**Calculated lattice parameter a and Fermi velocity for crystals of space group P4/mmm that contain tellurium**

The following data cover 9 crystals of space group P4/mmm that contain tellurium. For each, the table gives the lattice parameter a and Fermi velocity, calculated with r2SCAN in VASP 6.6.1.

```
crystal	a (Å)	mean Fermi velocity (×10⁵ m/s)
MgCdTe2	4.26	3.957
ZnPbTeS	4.06	5.673
ZnGeTe2	4.13	6.280
MnCrTe2	4.10	6.495
CdSnTe2	4.39	7.077
CdSnTeSe	4.24	7.425
AgInTe2	4.27	7.750
GaInTe2	4.29	7.888
ZnPtTeSe	3.86	10.963
```

For these crystals the lattice parameter a and the Fermi velocity appear unrelated, at least in any way that is clear from the table. The lattice parameter a hardly differs between MgCdTe2 and AgInTe2, at 4.26 Å and 4.27 Å. Their Fermi velocities, 3.957 ×10⁵ m/s and 7.750 ×10⁵ m/s, differ clearly. The Fermi velocity ranges from 3.957 ×10⁵ m/s for MgCdTe2 to 10.963 ×10⁵ m/s for ZnPtTeSe.